Using UPET and PET-MAD-S 1.6, we obtained the mean nearest-neighbour distance and surface energy of 14 films that contain tantalum, listed in the table that follows.

| crystal | crystal structure | film | mean nearest-neighbour distance (Å) | surface energy (J/m²) |
|---|---|---|---|---|
| TaNbC2(100) | C2/m | 22.4 Å | 2.1875 | 1.48 |
| Ta2AsP(010) | Imm2 | 3.4 Å | 2.4496 | 1.89 |
| Ti2TaC3(010) | Immm | 4.4 Å | 2.1243 | 2.02 |
| TaGaC2(11-20) | R3m | 6.9 Å | 1.9779 | 2.03 |
| TiTaSi4(110) | C2/m | 10.2 Å | 2.4699 | 2.14 |
| TiTa3(010) | Cmmm | 7.0 Å | 2.7740 | 2.46 |
| TaNb3AsP3(010) | Cm | 6.7 Å | 2.4640 | 2.61 |
| ZrTaNb2N4(11-20) | P3m1 | 4.5 Å | 2.0632 | 2.66 |
| TaNbN(100) | P4/nmm | 7.8 Å | 2.1331 | 2.86 |
| TaW(010) | Cmm2 | 9.2 Å | 2.7188 | 2.97 |
| TaNb3Ru4(010) | Cmmm | 12.0 Å | 2.6238 | 2.99 |
| TaMoC2(11-20) | P-6m2 | 4.4 Å | 2.0689 | 3.28 |
| Ta2VC3(001) | Immm | 9.1 Å | 2.1068 | 3.60 |
| TiTa3C3(11-20) | R3m | 7.7 Å | 2.0759 | 3.71 |

The surface energy and the mean nearest-neighbour distance vary largely independently of each other across the table.